Calculated surface energy, ionisation energy, electron affinity and minimum direct gap of films with (100) faces

We begin with a table of 18 films with (100) faces. It shows the surface energy, ionisation energy, electron affinity and minimum direct gap of each crystal, calculated in Quantum ESPRESSO 7.5 with PBEsol.

```
crystal          crystal structure    film  surface energy (J/m²)  ionisation energy (eV)  electron affinity (eV)  minimum direct gap (eV)
Al4N3F3(100)                    C2  12.2 Å                  1.861                   4.824                     3.2                     1.67
GeO2(100)                     Pbcn   8.7 Å                  1.591                   8.405                     6.6                     1.94
HfTiO4(100)                P-42_1m   9.4 Å                  1.029                   7.559                     4.5                     3.02
Si4C(100)                    I-4m2   3.5 Å                  1.024                   4.592                     4.4                     0.44
Al2GaP3(100)                  Imm2   7.7 Å                  0.955                   5.648                     4.4                     1.52
AlGa2P2N(100)                 Imm2   7.2 Å                  0.935                   5.086                     4.6                     0.45
GaAlP2(100)                 Pmn2_1   5.8 Å                  0.907                   5.715                     4.6                     1.41
Al2GaAsP2(100)                Imm2  11.7 Å                  0.892                   5.452                     4.4                     1.32
GaIn4P5(100)                  Imm2   8.2 Å                  0.699                   5.259                     4.0                     1.23
SiO2(100)                 P4_12_12   5.0 Å                  0.668                   8.578                     2.8                     5.80
Ga2InSbP2(100)               I-4m2   8.2 Å                  0.636                   4.711                     4.1                     0.62
NaMgF3(100)                   Pnma   5.5 Å                  0.631                   7.795                     1.9                     5.87
Ga3As2P(100)                  Imm2   4.0 Å                  0.601                   5.323                     3.7                     1.74
Ag2S(100)                     Cmcm   7.0 Å                  0.472                   5.015                     4.3                     1.25
AlPS4(100)                     I-4   8.3 Å                  0.369                   6.426                     4.5                     2.10
CdHg4Te5(100)                I-4m2   6.9 Å                  0.223                   4.913                     4.1                     0.78
GaInTeS(100)                Pmn2_1   4.1 Å                  0.183                   5.374                     4.8                     0.88
Cs2SnBrCl5(100)               I4mm  11.1 Å                  0.095                   6.995                     4.6                     2.37
```

The surface energy does not follow the electron affinity in any clear way here. It is useful to divide the table into two groups. For the 3 crystals that contain sulfur, the mean surface energy is 0.341 J/m². For the other crystals it is 0.850 J/m².